The table below lists the mean nearest-neighbour distance and Poisson's ratio of 20 crystals that contain sulfur, all calculated with Stillinger-Weber in LAMMPS 22 Jul 2025.

| crystal | structure | mean nearest-neighbour distance (Å) | Poisson's ratio |
|---|---|---|---|
| CdHg2Se2S | Cmc2_1 | 2.5651 | 0.3082 |
| Cd4HgS5 | R3m | 2.5274 | 0.2494 |
| Cd4TeSeS2 | Amm2 | 2.5763 | 0.2574 |
| Zn8TeSe3S4 | P3m1 | 2.4023 | 0.3344 |
| Hg6Te5S | P-4m2 | 2.7379 | 0.3489 |
| ZnCd2HgS4 | P-4m2 | 2.4639 | 0.2985 |
| Cd3HgTe3S | Cm | 2.6703 | 0.3035 |
| Cd2TeS | I-42d | 2.6128 | 0.2699 |
| Zn6Cd6Te2SeS9 | P31m | 2.4241 | 0.2907 |
| Cd5Te2SeS2 | R3m | 2.6126 | 0.2712 |
| Zn5Cd5Te8S2 | Cm | 2.6146 | 0.3103 |
| Cd3Hg2Te4S | Cm | 2.6919 | 0.3195 |
| Zn2CdSe2S | P1 | 2.4304 | 0.2923 |
| CdHgSeS | P3m1 | 2.5591 | 0.2874 |
| Cd8TeSe4S3 | P3m1 | 2.5792 | 0.2515 |
| Zn3CdHg2S6 | Cm | 2.3865 | 0.3341 |
| Zn2Cd4Te5S | P1 | 2.6106 | 0.3090 |
| CdHg2Te2S | Imm2 | 2.6779 | 0.3275 |
| Zn3TeS2 | I-4m2 | 2.4202 | 0.3542 |
| Zn3TeS2 | Cmc2_1 | 2.4144 | 0.3209 |

Comparing the mean nearest-neighbour distance with the Poisson's ratio row by row, no consistent pattern shows up. Despite a very similar mean nearest-neighbour distance, 2.4304 Å and 2.4202 Å, the Poisson's ratio of Zn2CdSe2S (0.2923) is clearly different from that of Zn3TeS2 (I-4m2) (0.3542). Looking at the Poisson's ratio, the extremes are Zn3TeS2 (I-4m2) at 0.3542 and Cd4HgS5 at 0.2494.